Below are the band gap and effective electron mass of 10 crystals that contain germanium. They were calculated, not measured. The method was PBE, and the program was CP2K. The calculations used structures relaxed earlier with r2SCAN. Mean atomic masses come from the formulas alone. No calculation was needed for them.

| crystal | band gap (eV) | electron mass (mₑ) | mean atomic mass (u) |
|---|---|---|---|
| SiGeSnSe6 (Cc) | 1.259 | 0.3 | 77 |
| SiGeSnO6 (Cc) | 2.779 | 0.4 | 35 |
| GeSn2N4 (P2_1/m) | 0.733 | 0.1 | 52 |
| Mg2HfGeO6 (Cc) | 3.283 | 0.4 | 40 |
| ScTaGe2O6 (Fm-3m) | 1.566 | 0.3 | 47 |
| HfGeO4 (P-4m2) | 1.211 | 0.3 | 53 |
| Hf4SiGeSn2O16 (P-4m2) | 3.419 | 0.5 | 55 |
| ZnGeO2 (R-3m) | 0.448 | 0.2 | 43 |
| SiGeSnS6 (Cc) | 1.783 | 0.6 | 46 |
| Si2Ge3SnN8 (Pm) | 2.434 | 0.3 | 36 |

No crystal in the table exceeds the effective electron mass of SiGeSnS6, which is 0.6 mₑ. None falls below that of GeSn2N4, which is 0.1 mₑ. In most pairs of crystals, the one with the larger band gap also has the larger effective electron mass.

Compare Mg2HfGeO6 with SiGeSnS6. Mg2HfGeO6 has the larger band gap of the two, 3.283 eV against 1.783 eV. Its effective electron mass is still smaller, 0.4 mₑ against 0.6 mₑ. This pair is an exception. The series SiGeSnO6 0.4 mₑ, SiGeSnS6 0.6 mₑ, SiGeSnSe6 0.3 mₑ follows one group of the periodic table downward. The effective electron mass shows no steady trend along it. The 5 crystals that contain silicon have a mean effective electron mass of 0.4 mₑ. The others have a mean of 0.3 mₑ.